**Crystals of space group Cm that contain tin compared by Young's modulus and Debye temperature**

Using SevenNet at the SevenNet-l3i5 level, the Young's modulus and Debye temperature were obtained for 14 crystals of space group Cm that contain tin. They are listed below.

| crystal | Young's modulus (GPa) | elastic Debye temperature (K) |
|---|---|---|
| Si2GeSn5 | 48.41 | 205 |
| Hf2Sn2SeS7 | 49.86 | 225 |
| SiGe3Sn2 | 58.63 | 234 |
| Cu2SnS3 | 47.15 | 237 |
| Ni3AgSn2Sb | 81.23 | 240 |
| Mg2Sn2SeS3 | 47.26 | 247 |
| Si5Ge6Sn | 86.41 | 330 |
| Si4Ge3SnC2 | 88.16 | 348 |
| ZrHf2SnO8 | 118.11 | 349 |
| ZrSnPb2O6 | 142.06 | 354 |
| HfSnPb4Sb2O13 | 169.78 | 379 |
| In2SiSnO7 | 114.63 | 396 |
| W3Ge2SnO15 | 171.42 | 448 |
| Mg2TiSn3O10 | 151.06 | 486 |

Crystals with a higher Young's modulus mostly have a higher Debye temperature as well. SiGe3Sn2 and Mg2Sn2SeS3 go against this: SiGe3Sn2 has the higher Young's modulus (58.63 GPa against 47.26 GPa), yet its Debye temperature is lower (234 K against 247 K). W3Ge2SnO15 has the highest Young's modulus in the table (171.42 GPa) and Cu2SnS3 the lowest (47.15 GPa).